For 20 films that contain hafnium, the table gives the surface energy and work function as calculated with r2SCAN in GPAW.

```
crystal         crystal structure    film  surface energy (J/m²)  work function (eV)
HfTiS4(010)                  Cmmm   4.2 Å                  0.770               6.093
Zr2HfTiO8(010)               Cmmm   3.4 Å                  2.089               5.707
HfPtSi(010)                  Pnma   5.9 Å                  2.392               4.597
ZrHfSi2(110)               P4/mmm  13.3 Å                  1.106               4.577
HfGeSe(100)                P4/nmm   3.7 Å                  0.822               4.484
HfRu(110)               CsCl type  18.1 Å                  2.514               4.335
HfReSi(10-10)               P-62m  12.0 Å                  2.984               4.248
HfBe2(11-20)               P6/mmm   3.8 Å                  2.551               4.235
HfTiSiGe(010)              P2_1/m   3.7 Å                  1.830               4.091
HfPdSi(001)                  Pnma  11.3 Å                  2.514               3.853
HfPtSi2(010)               Pmn2_1  17.1 Å                  1.850               3.814
HfNbC2(11-20)               P-6m2   8.0 Å                  3.478               3.721
Hf2Ge(101)                 I4/mcm  10.2 Å                  2.125               3.508
HfWC(11-20)                  P3m1   4.6 Å                  3.012               3.464
Hf2NbC3(001)               I4/mmm   6.8 Å                  1.832               3.449
HfTaNbC3(010)                Imm2   9.0 Å                  1.603               3.383
Hf2SeN2(10-11)              P-3m1   5.6 Å                  2.147               3.228
HfTi2CN2(010)                Immm   8.8 Å                  1.517               2.852
ZrHf2CN2(110)                I4mm   9.1 Å                  1.645               2.368
HfTiN2(010)                  Pmmn   8.7 Å                  1.623               2.206
```

The surface energy ranges from 0.770 J/m² for HfTiS4(010) to 3.478 J/m² for HfNbC2(11-20). No consistent trend links the work function to the surface energy among the crystals listed.